### Calculated surface energy and work function for films with (11-20) faces that contain ruthenium

Listed here are 7 films with (11-20) faces that contain ruthenium with their surface energy and work function, as calculated with PBEsol in GPAW.

| crystal | crystal structure | film | surface energy (J/m²) | work function (eV) |
|---|---|---|---|---|
| Al4CoRu(11-20) | R-3m | 8.1 Å | 1.666 | 4.531 |
| Al6CoNiRu(11-20) | P3m1 | 8.1 Å | 1.623 | 4.544 |
| CoRuSi2Sb2(11-20) | R3m | 8.3 Å | 0.862 | 4.608 |
| ZrRuN2(11-20) | R-3m | 4.9 Å | 3.200 | 4.083 |
| Al4NiRu(11-20) | R-3m | 4.0 Å | 1.612 | 4.387 |
| AgRu(11-20) | WC type | 6.7 Å | 1.619 | 4.479 |
| RuMo(11-20) | WC type | 9.6 Å | 2.957 | 4.340 |

I see a general tendency for the work function to be smaller in crystals whose surface energy is higher. Compare Al4CoRu(11-20) and Al4NiRu(11-20). Although the surface energy of Al4CoRu(11-20) (1.666 J/m²) is higher than that of Al4NiRu(11-20) (1.612 J/m²), the work function of Al4CoRu(11-20) (4.531 eV) is larger than that of Al4NiRu(11-20) (4.387 eV). A mean work function of 4.561 eV for the 3 crystals that contain cobalt stands against a mean of 4.322 eV for all others. The work function ranges from 4.083 eV for ZrRuN2(11-20) to 4.608 eV for CoRuSi2Sb2(11-20).